Values of surface energy and mean nearest-neighbour distance for films that contain indium

Calculated surface energy and mean nearest-neighbour distance are given here for 7 films that contain indium. The method is RPBE, and the program is SIESTA 5.4.2.

| crystal | crystal structure | film | surface energy (J/m²) | mean nearest-neighbour distance (Å) |
|---|---|---|---|---|
| Li3GaIn(11-20) | R3m | 6.9 Å | 0.65 | 2.7959 |
| InBP2(11-20) | R3m | 5.5 Å | 0.01 | 2.1122 |
| GaIn2Sb2As(010) | Imm2 | 6.7 Å | 0.38 | 2.7546 |
| InN(001) | rock salt | 11.8 Å | 0.69 | 2.3664 |
| InNi2Sb(100) | Pmn2_1 | 7.6 Å | 1.02 | 2.5880 |
| In3AsP2(010) | Imm2 | 12.8 Å | 0.50 | 2.6199 |
| In2O3(10-11) | R-3c | 9.2 Å | 1.21 | 2.1197 |

No clear link between the surface energy and the mean nearest-neighbour distance appears in these data.